Crystals of space group Fm-3m: refractive index and band gap

Here we compare refractive index and band gap for 7 crystals of space group Fm-3m. The values come from calculations with PBE, run in Quantum ESPRESSO 7.5. Before these calculations, the crystal structures had been relaxed with another method, PBEsol. One column is different. The mean atomic mass comes from the formula, not from the calculations.

| crystal | long-wavelength refractive index | mean atomic mass (u) | band gap (eV) |
|---|---|---|---|
| Cs2AlAgF6 | 1.6 | 51.5 | 3.5 |
| Ag2SiF6 | 1.6 | 39.8 | 2.4 |
| Na2LiAlH6 | 1.9 | 8.6 | 2.7 |
| Na2TiCl6 | 1.9 | 34.1 | 2.0 |
| Ba2YTaO6 | 2.1 | 64.1 | 3.5 |
| Ba2LaTaO6 | 2.2 | 69.1 | 3.6 |
| Ba2ZrHfO6 | 2.2 | 64.0 | 3.5 |

In most cases, the mean atomic mass is higher when the band gap is larger. This is a tendency, not a law. Not every crystal fits. Na2LiAlH6 has a larger band gap than Ag2SiF6 (2.7 eV against 2.4 eV), but a lower mean atomic mass (8.6 u against 39.8 u). A mean band gap of 3.5 eV holds for the 3 crystals that contain oxygen. The remaining crystals average 2.6 eV.